Calculations with HSE06 in VASP 6.6.1 give the formation energy, band gap and maximum atomic spin moment of the 8 crystals that contain oxygen listed here. The mean atomic mass requires no calculation beyond the formula, so it is not a computed result.

```
crystal     structure  mean atomic mass (u)  formation energy (eV/atom)  band gap (eV)  max. spin moment of an atom (μB)
Mg4VO5           I4/m                    23                       −2.78            2.7                              2.63
ZrCoO3            R-3                    40                       −2.75            4.2                              2.73
Ca2LaRuO6        C2/m                    42                       −2.48            2.2                              2.23
NaFeSb2O6          R3                    42                       −1.51            2.9                              4.17
BaCaInRuO6      F-43m                    49                       −1.97            2.4                              2.13
Ba2AlRuO6       Fm-3m                    50                       −2.38            1.9                              2.02
Ba2ScRuO6       Fm-3m                    52                       −2.63            1.9                              2.11
Ba2TlRuO6       Fm-3m                    68                       −1.76            1.5                              2.14
```

The largest maximum atomic spin moment in the table belongs to NaFeSb2O6 (4.17 μB), the smallest to Ba2AlRuO6 (2.02 μB). On the whole, the maximum atomic spin moment and the band gap rise together: where the maximum atomic spin moment is larger, the band gap is mostly larger too. Ba2TlRuO6 and Ba2AlRuO6 go against this tendency. The maximum atomic spin moment of Ba2TlRuO6 is larger (2.14 μB against 2.02 μB), while its band gap is smaller: 1.5 eV against 1.9 eV. The 5 crystals that contain ruthenium have a mean maximum atomic spin moment of 2.13 μB, compared with 3.18 μB for the others. Calculations of this kind do not show whether all of these crystals can be made, and some of them exist only on paper.